# Band gap, lattice parameter a, density of states near the Fermi level and density of crystals with the cubic perovskite structure, computed values

For 7 crystals with the cubic perovskite structure, the band gap, lattice parameter a, density of states near the Fermi level and density given here were obtained from MS2 calculations carried out with VASP 6.6.1.

| crystal | band gap (eV) | a (Å) | DOS within 0.2 eV of the Fermi level (states/eV per atom) | density (g/cm³) |
|---|---|---|---|---|
| BaMoO3 | 0.00 | 4.04 | 0.4 | 7.11 |
| BaFeO3 | 0.00 | 3.91 | 0.2 | 6.69 |
| AlInO3 | 0.00 | 3.66 | 0.2 | 6.41 |
| BaWO3 | 0.00 | 4.03 | 0.3 | 9.34 |
| BaPbO3 | 0.00 | 4.31 | 0.2 | 8.17 |
| YAlRh3 | 0.00 | 4.47 | 0.9 | 7.91 |
| AlGaO3 | 0.00 | 3.62 | 0.4 | 5.05 |

There is a general tendency for the density to be higher in crystals whose lattice parameter a is larger. The tendency does not hold for every pair. YAlRh3 has the larger lattice parameter a (4.47 Å against 4.03 Å for BaWO3), yet its density of 7.91 g/cm³ is lower than that of BaWO3, at 9.34 g/cm³. At one end of the range stands YAlRh3, whose lattice parameter a of 4.47 Å is the largest in the table, and at the other end AlGaO3, with 3.62 Å.